### Computed net spin moment per atom, formation energy and lattice parameter b of crystals of space group Ibam that contain germanium

The values in this table are net spin moment per atom, formation energy and lattice parameter b for 10 crystals of space group Ibam that contain germanium, calculated in VASP at the PBE+U level. The mean atomic mass is listed for reference. It is fixed by the formula rather than computed.

```
crystal       net moment per atom (μB)  formation energy (eV/atom)  b (Å)  mean atomic mass (u)
Gd2GeAs2                           2.9                      -0.835  15.66                107.39
Eu2GeP2                            2.9                      -0.675  12.57                 87.70
Eu2Hg2RhGe5                        1.4                      -0.346  12.81                117.12
Gd2Co3Ge5                          1.4                      -0.564  11.73                 85.44
Eu2Co3Ge5                          1.3                      -0.402  12.19                 84.39
Eu2Fe2CoGe5                        1.2                      -0.308  12.35                 83.77
Eu2Mn2RuGe5                        0.9                      -0.334  12.56                 87.80
Gd2Ru3Ge5                          0.0                      -0.606  12.53                 98.09
Gd2Ni3Ge5                          0.0                      -0.625  11.68                 85.37
Eu2Ru3Si3Ge2                       0.0                      -0.523  12.35                 83.66
```

On the whole, the mean atomic mass rises along with the lattice parameter b: where the lattice parameter b is larger, the mean atomic mass is usually higher too. Eu2Ru3Si3Ge2 and Gd2Ni3Ge5 are a case where the trend breaks. Although Eu2Ru3Si3Ge2 has the larger lattice parameter b, at 12.35 Å versus 11.68 Å, its mean atomic mass is lower, at 83.66 u versus 85.37 u. The lattice parameter b is largest for Gd2GeAs2, with 15.66 Å, and smallest for Gd2Ni3Ge5, with 11.68 Å.